Basal-plane products of resistivity and mean free path for a set of crystals that contain strontium

Calculations with VASP 6.6.1 at the PBEsol level furnish the basal-plane products of resistivity and mean free path of the 11 crystals that contain strontium collected in the following table. The column giving the mean atomic mass is derived from the formula, not from the calculations.

```
crystal            basal-plane product of resistivity and mean free path (×10⁻¹⁶ Ω m²)  mean atomic mass (u)
SrMg2Si2 (P-3m1)                                                                11.728                  38.5
SrZnSi (P6_3/mmc)                                                               38.937                  60.4
SrCa2Hg3 (P-3m1)                                                                13.905                 128.3
SrAl2Ge2 (P-3m1)                                                                66.878                  57.4
Sr2CaHg3 (P-3m1)                                                                14.399                 136.2
SrPtAs (P6_3/mmc)                                                               10.489                 119.2
SrCo2Ge2 (I4/mmm)                                                               20.898                  70.1
SrGa2Au3 (P6/mmm)                                                               16.837                 136.3
SrCuAgGe2 (I-4m2)                                                               16.463                  80.9
SrGa2Pt3 (P6/mmm)                                                               36.596                 135.4
SrCu2Sb2 (P-3m1)                                                                17.130                  91.6
```

No crystal in the table exceeds SrAl2Ge2 in basal-plane product of resistivity and mean free path (66.878 ×10⁻¹⁶ Ω m²), and none falls below SrPtAs (10.489 ×10⁻¹⁶ Ω m²). One looks in vain here for a systematic link between the mean atomic mass and the basal-plane product of resistivity and mean free path.